Values of elastic constant C44 and transverse speed of sound were computed with GFN1-xTB in tblite 0.8.0 for 8 crystals that contain zirconium. They are listed below.

| crystal | C44 (GPa) | transverse speed of sound (km/s) |
|---|---|---|
| ZrSi5N8 (R-3m) | 139.1 | 5.876 |
| ZrSi5N8 (F-43m) | 107.9 | 4.835 |
| ZrV3C4 (Pm-3m) | 84.9 | 4.346 |
| ZrSi4GeN8 (I-4) | 76.2 | 3.544 |
| ZrSi5N8 (I-4) | 74.8 | 4.007 |
| ZrSi5C6 (P31m) | 71.7 | 4.969 |
| ZrS2 (fluorite) | 19.3 | 2.627 |
| ZrSi3Ge3C (P3m1) | 15.2 | 2.680 |

The transverse speed of sound ranges from 2.627 km/s for ZrS2 to 5.876 km/s for ZrSi5N8 (R-3m). For most crystals in the table, a higher transverse speed of sound corresponds to a higher elastic constant C44. The trend is broken by ZrSi5C6 and ZrV3C4. With 4.969 km/s, ZrSi5C6 has a higher transverse speed of sound than ZrV3C4 with 4.346 km/s, but the elastic constant C44 of ZrSi5C6 (71.7 GPa) is lower than that of ZrV3C4 (84.9 GPa).